FLEUR MaX-R8.1 calculations with PBE gave the Fermi velocity, density of states near the Fermi level and net spin moment per atom of the 14 crystals of two elements in the table. All crystal structures had been relaxed with LDA before these calculations. The mean atomic mass follows directly from each formula and is not an output of the calculations.

| crystal | structure | mean Fermi velocity (×10⁵ m/s) | DOS within 0.2 eV of the Fermi level (states/eV per atom) | mean atomic mass (u) | net moment per atom (μB) |
|---|---|---|---|---|---|
| SmBi | rock salt | 0.784 | 5.809 | 180 | 2.7 |
| SmTe | NiAs type | 0.297 | 3.617 | 139 | 3.0 |
| CoO | rock salt | 1.456 | 1.926 | 37 | 1.2 |
| CoCu2 | fluorite | 1.516 | 1.734 | 62 | 0.5 |
| NiPt | R-3m | 3.402 | 1.419 | 127 | 0.5 |
| FeRu | Cmmm | 3.885 | 1.282 | 78 | 1.5 |
| MnNi3 | Cu3Au type | 2.425 | 1.106 | 58 | 1.1 |
| CoPt | R-3m | 4.127 | 0.989 | 127 | 1.0 |
| MnIr | P4/mmm | 5.095 | 0.921 | 124 | 0.5 |
| NiO | zinc blende | 2.716 | 0.920 | 37 | 0.8 |
| FeW3 | R-3m | 4.686 | 0.775 | 152 | 0.5 |
| MnSe | rock salt | 5.769 | 0.649 | 67 | 2.1 |
| FeO | rock salt | 3.206 | 0.643 | 36 | 2.0 |
| CoCu3 | Cmmm | 4.130 | 0.643 | 62 | 0.3 |

Crystals with a higher density of states near the Fermi level tend to have a lower Fermi velocity. Not every pair fits. Although the density of states near the Fermi level of MnIr is higher than that of FeO (0.921 states/eV per atom, 0.643 states/eV per atom), its Fermi velocity, 5.095 ×10⁵ m/s, is higher than the 3.206 ×10⁵ m/s of FeO. Crystals that contain manganese (3 in the table) average 4.430 ×10⁵ m/s in Fermi velocity, while the others average 2.746 ×10⁵ m/s. The Fermi velocity ranges from 0.297 ×10⁵ m/s for SmTe to 5.769 ×10⁵ m/s for MnSe. MnIr and NiO have nearly the same density of states near the Fermi level (0.921 states/eV per atom and 0.920 states/eV per atom) but clearly different Fermi velocities (5.095 ×10⁵ m/s and 2.716 ×10⁵ m/s).